Calculations with PBEsol in VASP 6.6.1 give the outward shift of the neighbours, gap between filled and empty levels and maximum shift of a host atom of the 9 point defects in crystals that contain magnesium listed below.

| crystal | crystal structure | defect | mean outward shift of neighbours (Å) | gap between filled and empty levels (eV) | max. shift of a host atom (Å) |
|---|---|---|---|---|---|
| MgHg2Te3 | P3m1 | Te vacancy (next to 4 Hg), cell of 23 atoms | -0.57 | 0.354 | 3.71 |
| CaMg2I6 | – | Mg vacancy, sheet, cell of 26 atoms | -0.10 | 1.277 | 2.03 |
| MgZnO2 | Cm | O vacancy (site 1 of 6), cell of 35 atoms | -0.04 | 1.613 | 0.29 |
| MgSO4 | Cmcm | O vacancy (3-fold site), cell of 35 atoms | -0.12 | 4.773 | 0.21 |
| Mg5ZnO6 | C2/m | Mg vacancy (site 1 of 3), cell of 23 atoms | 0.12 | 0.000 | 0.14 |
| CaMgSi | Pnma | Mg-on-Ca antisite, cell of 24 atoms | -0.03 | 0.000 | 0.07 |
| MgGeN2 | P3m1 | N vacancy (next to 3 Ge and 1 Mg), cell of 35 atoms | -0.01 | 0.000 | 0.06 |
| Mg3ZnSe4 | R-3m | Zn vacancy, cell of 31 atoms | 0.05 | 0.000 | 0.06 |
| Mg3ZnO4 | Pm-3m | Mg-on-Zn antisite, cell of 32 atoms | -0.03 | 2.583 | 0.03 |

The 4 crystals that contain oxygen have a mean gap between filled and empty levels of 2.242 eV, the others one of 0.326 eV. As a rule, though not without exceptions, a larger gap between filled and empty levels goes with a smaller outward shift of the neighbours in this table. Compare the Mg-on-Zn antisite in Mg3ZnO4 with the Te vacancy in MgHg2Te3: a larger gap between filled and empty levels for the Mg-on-Zn antisite in Mg3ZnO4 (2.583 eV against 0.354 eV) comes with a larger outward shift of the neighbours (-0.03 Å against -0.57 Å).